The table lists minimum direct gaps for 17 crystals that contain tellurium, calculated with PBEsol in Quantum ESPRESSO 7.5. Geometry relaxation was done separately, with PBE. The mean atomic mass is not a calculated result. It follows from the formula.

| crystal | structure | mean atomic mass (u) | minimum direct gap (eV) |
|---|---|---|---|
| RbInTe2 | I4/mcm | 113.9 | 1.276 |
| ZnCdTeSe | P3m1 | 96.1 | 0.508 |
| Y2Te2Se | P-6m2 | 102.4 | 1.347 |
| Zn2CdTeS2 | Imm2 | 72.5 | 0.486 |
| TeO2 | P4_32_12 | 53.2 | 2.806 |
| BeCd2HgTe4 | Pm | 118.1 | 0.473 |
| LiInTe2 | I4/mcm | 94.2 | 0.544 |
| Zn3Pb3TeSe3S2 | P31m | 103.9 | 1.181 |
| GeTe | R3m | 100.1 | 0.699 |
| ZnPbTeSe | P3m1 | 119.8 | 1.362 |
| KInTe2 | I4/mcm | 102.3 | 1.098 |
| NaInTe2 | I4/mcm | 98.3 | 0.697 |
| Zn5Te4S | R3m | 86.9 | 0.426 |
| ZnSn3Te3Se | R3m | 110.4 | 0.671 |
| Cd5Te3Se2 | Cm | 110.3 | 0.274 |
| Ca2TeSe | R-3m | 71.7 | 2.352 |
| MgHgTeSe | Pmm2 | 107.9 | 0.279 |

Of all entries, TeO2 reaches the largest minimum direct gap (2.806 eV), while Cd5Te3Se2 has the smallest (0.274 eV). In this set, minimum direct gap shows no clear dependence on mean atomic mass.

The 4 crystals that contain cadmium have a mean minimum direct gap of 0.435 eV, the others one of 1.134 eV. Replacing one element by its heavier group neighbours raises the minimum direct gap each time: LiInTe2 0.544 eV, NaInTe2 0.697 eV, KInTe2 1.098 eV, RbInTe2 1.276 eV. A pair close in mean atomic mass is Zn2CdTeS2 and Ca2TeSe (72.5 u, 71.7 u). Their minimum direct gaps are 0.486 eV and 2.352 eV.